Minimum direct gaps calculated for crystals that contain zinc

For 10 crystals that contain zinc we have calculated the minimum direct gaps with HSE06@PBE, using GPAW, and the results are collected in the following table. All crystal structures were first relaxed with a different method, namely PBEsol, and then used in these calculations. One column stands apart: the mean atomic mass is fixed by the formula and is not a result of the calculations.

```
crystal,structure,mean atomic mass (u),minimum direct gap (eV)
ZnBeSe2,R3m,58,3.4
Zn3As2S2Cl8,C2/m,46,3.5
ZnPbSe2,P3m1,108,1.9
Zn6Cd2TeSeS6,Pm,64,1.5
MgZnHg2S4,P3m1,77,1.2
Zn5CdO6,R3,45,2.2
Zn3Se2S,P3m1,64,2.5
MgZnHg2Se4,Pmm2,101,1.0
Zn2Te3O8,C2/c,49,4.8
Zn3Cd3Te5S,Cm,100,1.4
```

- A higher mean atomic mass mostly goes together with a smaller minimum direct gap in this table, although some crystals depart from this.
- Compare ZnPbSe2 with MgZnHg2S4. The mean atomic mass is 108 u for ZnPbSe2 and 77 u for MgZnHg2S4, so that of ZnPbSe2 is higher. Even so, the minimum direct gap of ZnPbSe2, 1.9 eV, is larger than that of MgZnHg2S4, 1.2 eV.
- The largest minimum direct gap in the table belongs to Zn2Te3O8 (4.8 eV), the smallest to MgZnHg2Se4 (1.0 eV).